Computed density of states near the Fermi level, Fermi velocity, mean nearest-neighbour distance and formation energy across crystals of two elements

This table holds calculated density of states near the Fermi level, Fermi velocity, mean nearest-neighbour distance and formation energy for 7 crystals of two elements. The method was BLYP, and the program was VASP.

| crystal | structure | DOS within 0.2 eV of the Fermi level (states/eV per atom) | mean Fermi velocity (×10⁵ m/s) | mean nearest-neighbour distance (Å) | formation energy (eV/atom) |
|---|---|---|---|---|---|
| Nb2Ru | I4/mmm | 1.0 | 3.76 | 2.8171 | −0.181 |
| MoB2 | P6/mmm | 0.5 | 5.87 | 1.9854 | −0.159 |
| TaAl3 | I4/mmm | 0.2 | 3.29 | 2.7541 | −0.323 |
| Ta2Ru | I4/mmm | 1.0 | 3.69 | 2.8072 | −0.285 |
| YSe | rock salt | 0.6 | 7.54 | 2.9368 | −1.762 |
| YSe | zinc blende | 0.7 | 4.71 | 2.8111 | −1.499 |
| HfAl3 | I4/mmm | 0.3 | 6.47 | 2.8182 | −0.388 |

The formation energy is highest for MoB2 and lowest for YSe (rock salt). The two values are −0.159 eV/atom and −1.762 eV/atom. A larger mean nearest-neighbour distance usually goes with a lower formation energy in this table.

Not all pairs follow the trend. Nb2Ru has a larger mean nearest-neighbour distance than TaAl3 (2.8171 Å vs. 2.7541 Å). Its formation energy is higher, though: −0.181 eV/atom vs. −0.323 eV/atom. Nb2Ru and YSe (zinc blende) have nearly the same mean nearest-neighbour distance, 2.8171 Å and 2.8111 Å. Their formation energy differs clearly: −0.181 eV/atom against −1.499 eV/atom.